**Crystals that contain oxygen: minimum optical phonon frequency, maximum zone-centre phonon frequency without LO shift, mean nearest-neighbour distance and density**

The table lists the minimum optical phonon frequency, maximum zone-centre phonon frequency without LO shift, mean nearest-neighbour distance and density of 11 crystals that contain oxygen, calculated with MACE-MPA-0 in MACE 0.3.16.

```
crystal            structure  min. optical phonon at Γ (cm⁻¹)  max. phonon at Γ, no LO shift (cm⁻¹)  mean nearest-neighbour distance (Å)  density (g/cm³)
KScNb2O6              P4/mmm                             -273                                706.72                                2.161              4.7
SrTi3O6                  R32                             -264                                643.95                                2.005              4.7
Cu2PbO2             I4_1/amd                             -167                                573.95                                1.981              7.9
NbGeAsO6                P312                             -122                                667.13                                1.953              4.8
Li4TaSbO6                 C2                             -114                                656.59                                2.066              5.4
Sr2RuPbO6               I4/m                             -110                                469.84                                2.142              6.6
LaSbO3                P2_1/m                              -81                                636.12                                2.120              6.0
In4AgAu3O8              Imm2                               41                                558.23                                2.115              8.6
KBiO3       cubic perovskite                               59                                490.83                                2.332              6.2
Ca2LaIrO6                R-3                              120                                639.06                                2.107              5.9
RuO2                  rutile                              136                                571.67                                1.978              6.7
```

Where the maximum zone-centre phonon frequency without LO shift is higher, the density is usually lower. One case against the trend: for Cu2PbO2 the maximum zone-centre phonon frequency without LO shift is 573.95 cm⁻¹ and the density is 7.9 g/cm³, for KBiO3 the maximum zone-centre phonon frequency without LO shift is 490.83 cm⁻¹ and the density is 6.2 g/cm³. The higher maximum zone-centre phonon frequency without LO shift here comes with the higher density.

Phonon table: negative values mark imaginary frequencies. Any imaginary frequency indicates that the structure is not stable in this arrangement.